**Calculated work function and surface energy of films that contain tungsten**

The table below lists the work function and surface energy of 7 films that contain tungsten. All values were calculated with PBE in CP2K.

```
crystal,crystal structure,film,work function (eV),surface energy (J/m²)
WMoSi4(100),P4/nmm,9.7 Å,4.9,2.7
W2MoN3(10-10),P-62m,12.9 Å,4.6,2.0
VW2N3(010),Amm2,7.1 Å,4.5,2.2
K2WCl6(111),Fm-3m,17.3 Å,4.1,0.1
W3Mo(0001),R-3m,5.5 Å,4.1,3.5
TiWN2(10-10),P-3m1,9.8 Å,3.9,1.2
WN2(11-20),P6_3/mmc,4.4 Å,3.8,3.3
```

Knowing the work function of a crystal in this table does not allow a reliable guess at its surface energy. The 3 crystals that contain molybdenum have a mean work function of 4.5 eV, while the others have a mean of 4.1 eV. Of the crystals in the table, WMoSi4(100) has the largest work function, 4.9 eV, and WN2(11-20) has the smallest, 3.8 eV.